Work function and net spin moment per atom of single layers

We calculated the work function and net spin moment per atom of 10 single layers with PBEsol in SIESTA. The table gives the values.

```
crystal    work function (eV)  net moment per atom (μB)
FeClO                   6.197                       1.4
FeTe                    4.380                       1.2
CoNiBr4                 5.704                       0.8
CoPdBr4                 5.448                       0.6
CoPtBr4                 4.961                       0.5
CrCoS2Br2               5.444                       0.5
VSeS                    5.806                       0.3
NbVS4                   6.000                       0.2
MoSiGe2O6               4.001                       0.2
VSbSe4                  5.436                       0.1
```

Comparing the net spin moment per atom with the work function gave no clear pattern for the crystals in the table. A mean net spin moment per atom of 0.2 μB was found for the 3 crystals that contain vanadium, and one of 0.7 μB for all others. The largest net spin moment per atom in the table was found for FeClO (1.4 μB), the smallest net spin moment per atom for VSbSe4 (0.1 μB).